Table 1 lists the outward shift of the neighbours and maximum shift of a host atom of 12 point defects in crystals that contain arsenic, calculated at the MACE-MPA-0 level with MACE.

| crystal | crystal structure | defect | mean outward shift of neighbours (Å) | max. shift of a host atom (Å) |
|---|---|---|---|---|
| Al4AsP3 | Pm | Al-on-P antisite (site 1 of 3), cell of 32 atoms | 0.15 | 0.190 |
| Al2In3Sb3As2 | Imm2 | Sb-on-In antisite (site 2 of 3), cell of 30 atoms | 0.07 | 0.078 |
| Ga2InAs3 | Cm | As vacancy (next to 1 Ga and 3 In), +0.8% biaxial strain in the (10-10) plane, cell of 23 atoms | −0.46 | 0.537 |
| Al2Ga2AsP3 | R3m | Al-on-Ga antisite (next to 4 P), cell of 32 atoms | 0.00 | 0.007 |
| Ga3InSb2As2 | P3m1 | Ga vacancy (site 2 of 3), +1.6% biaxial strain in the (0001) plane, cell of 31 atoms | −0.26 | 0.285 |
| Sr2Au2AsP | P-6m2 | Au-on-As antisite, cell of 24 atoms | 0.15 | 0.151 |
| GaIn2As3 | Cm | As vacancy (site 1 of 6), cell of 35 atoms | −0.33 | 0.578 |
| Al2BAs3 | P3m1 | As-on-Al antisite (site 1 of 2), cell of 24 atoms | 0.07 | 0.084 |
| Al3As2P | Cc | P vacancy, cell of 35 atoms | −0.28 | 0.311 |
| Ga4AsN3 | P-43m | As vacancy, cell of 31 atoms | −0.31 | 0.305 |
| Ca3Ag3AsP2 | P-6 | P vacancy (next to 6 Ag and 3 Ca), cell of 26 atoms | −0.09 | 0.142 |
| GaIn3Sb2As2 | R3m | Ga vacancy, cell of 31 atoms | −0.28 | 0.307 |

- Averaged over the 6 crystals that contain gallium, the outward shift of the neighbours is −0.27 Å. The remaining ones average 0.01 Å.
- Crystals with a larger maximum shift of a host atom tend to have a smaller outward shift of the neighbours.
- For the Al-on-P antisite in Al4AsP3 and the Al-on-Ga antisite in Al2Ga2AsP3, the trend does not hold: the maximum shift of a host atom is 0.190 Å for the Al-on-P antisite in Al4AsP3 and 0.007 Å for the Al-on-Ga antisite in Al2Ga2AsP3, whereas the outward shift of the neighbours is 0.15 Å and 0.00 Å, respectively, so the outward shift of the neighbours of the Al-on-P antisite in Al4AsP3 is larger.